## Computed Young's modulus and elastic constant C11 of crystals that contain tin

This entry collects Young's modulus and elastic constant C11 of 12 crystals that contain tin, each obtained with SevenNet-0 in SevenNet.

```json
[
  {"crystal": "Si5SnC6 (P3m1)", "Young's modulus (GPa)": 260.5, "C11 (GPa)": 318.08},
  {"crystal": "Al2SnPbO6 (R3)", "Young's modulus (GPa)": 170.7, "C11 (GPa)": 278.42},
  {"crystal": "Sr2NbSnO6 (P4/mmm)", "Young's modulus (GPa)": 179.8, "C11 (GPa)": 275.43},
  {"crystal": "Nb4NiSn (P4/mcc)", "Young's modulus (GPa)": 80.2, "C11 (GPa)": 180.41},
  {"crystal": "SnSe (rock salt)", "Young's modulus (GPa)": 51.4, "C11 (GPa)": 112.70},
  {"crystal": "CoNi2Sn6 (I4/mmm)", "Young's modulus (GPa)": 55.4, "C11 (GPa)": 109.24},
  {"crystal": "TiSnH6 (Fm-3m)", "Young's modulus (GPa)": 33.9, "C11 (GPa)": 99.63},
  {"crystal": "NiAu2Sn3 (R-3c)", "Young's modulus (GPa)": 31.4, "C11 (GPa)": 91.11},
  {"crystal": "SnPb2S3 (P-3m1)", "Young's modulus (GPa)": 56.2, "C11 (GPa)": 78.64},
  {"crystal": "CeLuSn6 (P4/mmm)", "Young's modulus (GPa)": 22.7, "C11 (GPa)": 73.28},
  {"crystal": "Si3GeSn2 (P3m1)", "Young's modulus (GPa)": 22.1, "C11 (GPa)": 71.88},
  {"crystal": "Mg2SiSnSb4 (I-4)", "Young's modulus (GPa)": 27.7, "C11 (GPa)": 50.88}
]
```

Crystals with a higher elastic constant C11 mostly have a higher Young's modulus as well, though not without exception. Compare SnSe with SnPb2S3: the elastic constant C11 is 112.70 GPa against 78.64 GPa, while the Young's modulus is 51.4 GPa against 56.2 GPa, so the Young's modulus of SnSe is lower despite its higher elastic constant C11. The elastic constant C11 of Si5SnC6, 318.08 GPa, is the highest elastic constant C11 listed, while that of Mg2SiSnSb4, 50.88 GPa, is the lowest elastic constant C11.